### Density and shear modulus of crystals of four elements

For this part of the report, 18 crystals of four elements were calculated with PET-OMat-S in UPET, and their density and shear modulus are given in the table.

```
crystal,structure,density (g/cm³),shear modulus (GPa)
CoPdRu2Si8,P2/m,5.497,38.2
Al8CoCu2Ru,I4/mmm,4.305,30.9
Ni2Pt2WMo3,Pmm2,14.094,99.0
MgHfAg2Se4,P-3m1,5.994,9.7
GaIn7Sb7As,Cm,5.378,19.2
Co2NiCuPt2,Pmm2,13.655,83.3
Ba2Cu3As2O2,I4/mmm,6.372,38.0
Mn6GaInC2,Fm-3m,7.739,67.3
Mg2ZnTeSe2,Immm,4.966,32.6
Sr2SnBiP2,P4mm,5.178,19.9
ZrTaCo4Si4,Cmmm,7.833,92.2
MgNbVO6,Cm,3.974,36.1
VPd3Pt2Si3,Pm,10.635,46.8
ZrHfTi2Mo8,P3m1,8.934,55.4
Ta4Nb2CN5,Pm,11.724,169.0
Sr2ZnPdSi6,Cm,4.451,34.6
Zn4Cd4SeS7,P3m1,4.468,22.4
TaNbVC3,Imm2,9.371,173.0
```

At the top end, the density of Ni2Pt2WMo3 was 14.094 g/cm³. At the bottom end was MgNbVO6, with a density of 3.974 g/cm³. When the crystals were compared, those with a higher shear modulus mostly also had a higher density. This did not hold for MgNbVO6 and MgHfAg2Se4. The shear modulus of MgNbVO6 was higher, 36.1 GPa against 9.7 GPa, yet its density was lower, 3.974 g/cm³ against 5.994 g/cm³. Splitting the table into the 3 crystals that contain platinum and the rest gave a mean density of 12.795 g/cm³ for the first group and 6.412 g/cm³ for the second.